The table lists the electron affinity and band gap of 11 films that contain silicon. All values were calculated with LDA in SIESTA. All crystal structures came from an earlier relaxation with PBEsol.

\begin{tabular}{lrrrr}
\hline
crystal & crystal structure & film & electron affinity (eV) & band gap (eV) \\
\hline
SiO2(110) & C222\_1 & 4.4 Å & 3.115 & 5.6 \\
Y2Si2O7(110) & C2/m & 10.7 Å & 2.232 & 4.3 \\
Si2GeSn(11-20) & P3m1 & 4.1 Å, H-capped & 2.781 & 2.8 \\
MgSiO3(001) & C2/m & 16.5 Å & 3.577 & 2.7 \\
SiGeO4(010) & Cmmm & 12.2 Å & 5.861 & 2.2 \\
SiSn(010) & Amm2 & 8.4 Å, H-capped & 3.498 & 1.1 \\
SiGe(001) & Pmma & 11.1 Å, H-capped & 3.739 & 1.1 \\
Si2GeN4(010) & P2\_1/m & 4.4 Å & 5.471 & 0.6 \\
Si5Sn(010) & Imm2 & 11.9 Å, H-capped & 3.872 & 0.5 \\
SiGe5C6(10-10) & P31m & 9.5 Å & 4.356 & 0.4 \\
SiGeP2(010) & Cm & 6.9 Å & 4.784 & 0.3 \\
\hline
\end{tabular}

In most pairs of crystals, the one with the larger electron affinity had the smaller band gap. Not every pair followed it. SiGeO4(010) had a larger electron affinity than Si5Sn(010) (5.861 eV against 3.872 eV), but a band gap of 2.2 eV, which was larger than the 0.5 eV of Si5Sn(010). The largest band gap in the table belonged to SiO2(110) (5.6 eV), the smallest to SiGeP2(010) (0.3 eV).